## Calculated substitution energy, maximum gap near the Fermi level and maximum atomic spin moment of point defects in crystals that contain scandium

Using VASP at the PBE level, we have calculated the substitution energy, maximum gap near the Fermi level and maximum atomic spin moment of 11 point defects in crystals that contain scandium. The results are collected in the table below.

```
crystal     crystal structure                      defect  substitution energy (eV)  max. gap near the Fermi level (eV)  max. spin moment of an atom (μB)
ScFeBi2O6                  R3  Pb-doped, cell of 30 atoms                       0.7                               0.394                              3.95
ScAlGa2N4               P-42m  Co-doped, cell of 32 atoms                       4.4                               0.583                              2.56
Sc2Si2O7                 C2/m  Ti-doped, cell of 55 atoms                       2.3                               3.326                              0.85
ScInSiGeO7                 P1   P-doped, cell of 33 atoms                       5.2                               0.889                              0.34
Ba2ScTaO6                Amm2   P-doped, cell of 30 atoms                       6.4                               1.173                              0.32
ScInO3                    R3c  Pb-doped, cell of 40 atoms                       2.2                               1.370                              0.22
Sc2H3F3                   R32   S-doped, cell of 32 atoms                       4.9                               1.448                              0.21
ScAlMgO4                  R3m  Cd-doped, cell of 28 atoms                       7.0                               3.354                              0.20
ScAlO3                    R3c  Si-doped, cell of 40 atoms                       3.6                               4.653                              0.16
ScAl3N4                  Pmm2  Pb-doped, cell of 32 atoms                       5.9                               2.007                              0.16
Y3ScO6                     R3  Cd-doped, cell of 30 atoms                       7.9                               3.908                              0.12
```

Of the crystals considered, Pb-doped ScFeBi2O6 has the largest maximum atomic spin moment, at 3.95 μB, whereas Cd-doped Y3ScO6 has the smallest, at 0.12 μB. On the whole, the data show an inverse tendency, with a smaller maximum atomic spin moment mostly found alongside a larger maximum gap near the Fermi level. One exception is Ti-doped Sc2Si2O7 relative to Pb-doped ScInO3. The maximum gap near the Fermi level is 3.326 eV for Ti-doped Sc2Si2O7 and 1.370 eV for Pb-doped ScInO3, but the maximum atomic spin moment of Ti-doped Sc2Si2O7, 0.85 μB, is larger than the 0.22 μB of Pb-doped ScInO3.

Only neutral defects are considered, and their energies correspond to atoms being exchanged with the pure elements.